Calculated values: maximum gap near the Fermi level and change in volume per atom of point defects in crystals that contain arsenic

In the following table, 11 point defects in crystals that contain arsenic are compared by their maximum gap near the Fermi level and change in volume per atom, as calculated with r2SCAN in VASP.

```
crystal,crystal structure,defect,max. gap near the Fermi level (eV),change in volume (%)
In4AsP3,R3m,"Ga-doped, cell of 32 atoms",0.66,-1.410
Al4SbAs3,Pmm2,"Te-doped, cell of 32 atoms",1.22,-0.292
B4SbAs3,Cm,16.7% Si,0.82,-0.974
Al3InSb3As,R3m,"Zn-doped, cell of 32 atoms",0.22,-1.785
AlGaInAs3,P3m1,11.1% Si,0.56,0.305
Al5SbAs2P2,R3m,"Zn-doped, cell of 30 atoms",0.76,-0.548
BAs,zinc blende,3.7% Te,1.33,1.130
AlGa2As3,P3m1,"Si-doped, cell of 36 atoms",1.05,0.405
AlBAs2,Cm,"Ge-doped, cell of 32 atoms",0.21,3.099
Cd2As3I,C2/c,25% Se,1.07,-2.408
As2PN5,Cm,25% Ge,1.74,-0.366
```

Within this set, the maximum gap near the Fermi level does not follow the change in volume per atom in any recognizable way. Among these crystals, Ge-doped AlBAs2 shows the largest change in volume per atom (3.099 %), while Cd2As3I with 25% Se shows the smallest (−2.408 %).